# Results for crystals of space group Amm2 that contain selenium: formation energy, volume per atom and band gap

We calculate the formation energy, volume per atom and band gap of 6 crystals of space group Amm2 that contain selenium with PBE in Quantum ESPRESSO, and the table below gives the results. The column of mean atomic masses needs no calculation, since the formula fixes it.

```
crystal         formation energy (eV/atom)  volume per atom (Å³)  mean atomic mass (u)  band gap (eV)
CaZn3Se4                             −0.90                 27.66                    69           1.28
La4Se3S2O2                           −2.14                 25.90                    81           0.97
Mn2SeSO8                             −1.18                 13.23                    29           0.91
NaLiHf4Cu2Se10                       −1.16                 24.26                    92           0.53
Zr2HfTiSe8                           −1.17                 29.64                    87           0.32
Na2Au2TeSe                           −0.52                 26.31                   108           0.00
```

The band gap ranges from 0.00 eV for Na2Au2TeSe to 1.28 eV for CaZn3Se4. Crystals with a larger band gap mostly have a lower mean atomic mass. CaZn3Se4 and Mn2SeSO8 go against this tendency. The band gap of CaZn3Se4 is larger (1.28 eV against 0.91 eV), yet its mean atomic mass is higher (69 u against 29 u). PBE usually gives band gaps smaller than those measured.